Crystals that contain platinum and their Debye temperature and Young's modulus

Below you'll find the Debye temperature and Young's modulus of 13 crystals that contain platinum. Everything was calculated in MACE at the MACE-MPA-0 level.

```
crystal	elastic Debye temperature (K)	Young's modulus (GPa)
NiPtRu2 (P2/m)	430	341.2
Fe5Ni4AgPt2 (Pmm2)	380	204.1
Fe2CoPt (Cmmm)	376	217.3
PdPt2IrSi4 (Pm)	354	200.7
NiPdPt6Si8 (Pm)	338	179.7
Fe3Pt2 (Immm)	316	186.0
NiPdPt (P3m1)	310	189.2
Zr4NiPt3Ge4 (R3m)	309	153.9
Pt4Si3Ge (Pm)	296	164.6
NiPt5SiGe3 (Amm2)	266	145.6
CaPt3PbO8 (R3m)	254	79.6
PtIrW6 (P4/mmm)	248	187.2
Pd5PtC2 (C2)	241	93.0
```

- NiPtRu2 has the highest Debye temperature here, 430 K. At the other end is Pd5PtC2, with 241 K.
- Roughly speaking, crystals with a higher Debye temperature tend to have a higher Young's modulus too.
- One exception is Zr4NiPt3Ge4 against PtIrW6: Zr4NiPt3Ge4 has the higher Debye temperature (309 K versus 248 K), but its Young's modulus is lower, 153.9 GPa versus 187.2 GPa.
- Of the crystals listed, 3 contain iron. Their Debye temperature averages 357 K, against 305 K for the remaining ones.